**Computed values of effective electron mass, formation energy and effective hole mass: crystals that contain arsenic**

For each of 13 crystals that contain arsenic, the table gives effective electron mass, formation energy and effective hole mass. The values come from calculations with PBE+D3(BJ), carried out in VASP 6.6.1.

| crystal | structure | electron mass (mₑ) | formation energy (eV/atom) | hole mass (mₑ) |
|---|---|---|---|---|
| Sc4Sb3AsTe4Se8 | R3m | 0.441 | −0.794 | 0.23 |
| AuSbAsBr | R3m | 0.393 | 0.005 | 0.56 |
| B4AsN3 | P-6m2 | 0.084 | 0.232 | 0.08 |
| Al2SbAs | P3m1 | 0.108 | −0.200 | 0.23 |
| Sb3As5O12 | P1 | 0.992 | −1.260 | 2.80 |
| Sb2AsI2Cl | Pmc2_1 | 0.456 | −0.410 | 0.77 |
| Al2BAsN4 | Cm | 1.075 | −0.573 | 1.01 |
| SbAsSeSI2 | Pm | 0.281 | −0.413 | 1.00 |
| As2SeSI2 | Pmn2_1 | 0.232 | −0.337 | 0.63 |
| HfAsI | P3m1 | 0.470 | −0.822 | 1.13 |
| Al2SbAs | Pmc2_1 | 0.167 | −0.218 | 0.25 |
| AlIn4SbAs2P2 | C2 | 0.035 | −0.193 | 0.08 |
| As4Se3S3 | Cm | 0.173 | −0.161 | 0.36 |

Where the effective electron mass is larger, the formation energy is mostly lower. The tendency does not hold in every case. Compare AuSbAsBr and Al2SbAs (Pmc2_1): the former has the larger effective electron mass (0.393 mₑ against 0.167 mₑ), but its formation energy is higher (0.005 eV/atom against −0.218 eV/atom). Of all entries, B4AsN3 has the highest formation energy, 0.232 eV/atom, and Sb3As5O12 the lowest formation energy, −1.260 eV/atom.